## Crystals that contain sodium: mean nearest-neighbour distance and shear modulus

VASP 6.6.1 calculations at the PBE level gave the mean nearest-neighbour distance and shear modulus of the 14 crystals that contain sodium listed here.

<table>
<tr><th>crystal</th><th>structure</th><th>mean nearest-neighbour distance (Å)</th><th>shear modulus (GPa)</th></tr>
<tr><td>NaCuI2</td><td>P4/mmm</td><td>3.052</td><td>11.06</td></tr>
<tr><td>KNaSe</td><td>half-Heusler</td><td>3.183</td><td>6.89</td></tr>
<tr><td>Na2LiSn</td><td>P6_3/mmc</td><td>3.116</td><td>7.45</td></tr>
<tr><td>Cs2Na2TeS</td><td>P2_1/m</td><td>3.176</td><td>8.28</td></tr>
<tr><td>Na3LiBr4</td><td>Pm-3m</td><td>2.964</td><td>12.13</td></tr>
<tr><td>Na4Br3Cl</td><td>Pm-3m</td><td>2.973</td><td>12.17</td></tr>
<tr><td>NaInS</td><td>P4/mmm</td><td>2.710</td><td>13.40</td></tr>
<tr><td>NaLiSiH6</td><td>F-43m</td><td>1.740</td><td>20.71</td></tr>
<tr><td>NaCuBr2</td><td>P4/mmm</td><td>2.837</td><td>12.42</td></tr>
<tr><td>Na3SI</td><td>Pm-3m</td><td>2.880</td><td>11.35</td></tr>
<tr><td>NaInO</td><td>P4/mmm</td><td>2.308</td><td>33.62</td></tr>
<tr><td>NaLaPI</td><td>P4/mmm</td><td>3.022</td><td>23.49</td></tr>
<tr><td>NaLiSc2Se4</td><td>P4/mmm</td><td>2.694</td><td>37.03</td></tr>
<tr><td>Cs2Na2TeS</td><td>P4mm</td><td>3.227</td><td>8.88</td></tr>
</table>

Shear modulus and mean nearest-neighbour distance mostly move in opposite directions here. Compare NaLaPI and NaCuBr2: the shear modulus is 23.49 GPa against 12.42 GPa, the mean nearest-neighbour distance 3.022 Å against 2.837 Å, so NaLaPI combines a higher shear modulus with a mean nearest-neighbour distance that is larger. NaLiSc2Se4 has the highest shear modulus in the table (37.03 GPa), and KNaSe has the lowest (6.89 GPa).